The calculated mean nearest-neighbour distance and density of a set of crystals of space group C2

Using PET-MAD-S 1.6 in UPET, we calculated the mean nearest-neighbour distance and density of 12 crystals of space group C2, and the results are collected in the table below. The mean atomic mass is given by the formula of each crystal, not by the calculations.

| crystal | mean nearest-neighbour distance (Å) | mean atomic mass (u) | density (g/cm³) |
|---|---|---|---|
| LaScSi2O7 | 1.733 | 32 | 4.172 |
| ZrTiN2 | 2.166 | 42 | 6.349 |
| Cu2NCl | 2.025 | 44 | 5.141 |
| Nb4AsN3 | 2.277 | 61 | 8.004 |
| CuAg5As2S8 | 2.317 | 63 | 4.789 |
| Si3Ge5Sn2 | 2.452 | 68 | 4.737 |
| Al3GaIn2As6 | 2.493 | 69 | 4.663 |
| MgAlInTe2S2 | 2.435 | 69 | 3.951 |
| SiSnSe4 | 2.346 | 77 | 4.086 |
| In5As3P2 | 2.584 | 86 | 5.236 |
| In5Sb2As3 | 2.683 | 104 | 5.610 |
| CuAgHgSnTe4 | 2.667 | 125 | 6.457 |

Of all the crystals here, In5Sb2As3 has the largest mean nearest-neighbour distance, at 2.683 Å, and LaScSi2O7 the smallest mean nearest-neighbour distance, at 1.733 Å. The mean atomic mass and the mean nearest-neighbour distance move together for most of these crystals, a higher mean atomic mass generally coming with a larger mean nearest-neighbour distance. The trend is not without exceptions. The mean atomic mass of SiSnSe4 is higher than that of Si3Ge5Sn2, 77 u compared with 68 u, but the mean nearest-neighbour distance of SiSnSe4 is smaller: 2.346 Å against 2.452 Å.